Calculated effective hole mass, band gap and effective electron mass for crystals that contain silicon

Using rev-vdW-DF2 in CP2K 2026.2, we computed the effective hole mass, band gap and effective electron mass of 10 crystals that contain silicon. The table summarizes these results. Before computing these properties, we relaxed each structure with PBEsol. The calculations do not produce the mean atomic mass. We obtain it from the formula of each crystal.

| crystal | hole mass (mₑ) | band gap (eV) | mean atomic mass (u) | electron mass (mₑ) |
|---|---|---|---|---|
| Si5GeN8 (Pm) | 1.05 | 4.2 | 23.2 | 0.5 |
| Si3GeO8 (Cmmm) | 1.32 | 3.8 | 23.7 | 0.4 |
| Si3GeO8 (R-3) | 1.41 | 2.8 | 23.7 | 0.4 |
| TiSiC2 (P3m1) | 0.60 | 0.6 | 25.0 | 0.9 |
| Si2GeN4 (P2_1/m) | 1.09 | 3.7 | 26.4 | 0.4 |
| ZrSi2O6 (C2) | 3.84 | 5.1 | 27.0 | 0.6 |
| ZrSi4GeN8 (Pm) | 1.27 | 2.5 | 27.7 | 0.8 |
| Si4SnC5 (P3m1) | 0.61 | 0.9 | 29.1 | 0.4 |
| Si2SnO6 (C2) | 2.90 | 3.5 | 30.1 | 0.5 |
| HfSiC2 (P3m1) | 0.50 | 0.6 | 57.6 | 0.6 |

The effective hole mass reaches its maximum of 3.84 mₑ for ZrSi2O6. Its minimum, 0.50 mₑ, belongs to HfSiC2. A larger band gap usually goes with a larger effective hole mass in this set. The trend does not hold for Si5GeN8 and Si3GeO8 (R-3). Si5GeN8 has a band gap of 4.2 eV, which is larger than the 2.8 eV of Si3GeO8 (R-3). Its effective hole mass of 1.05 mₑ is still smaller than the 1.41 mₑ of Si3GeO8 (R-3). The mean effective hole mass is 2.37 mₑ over the 4 crystals that contain oxygen. It is 0.85 mₑ over the remaining crystals.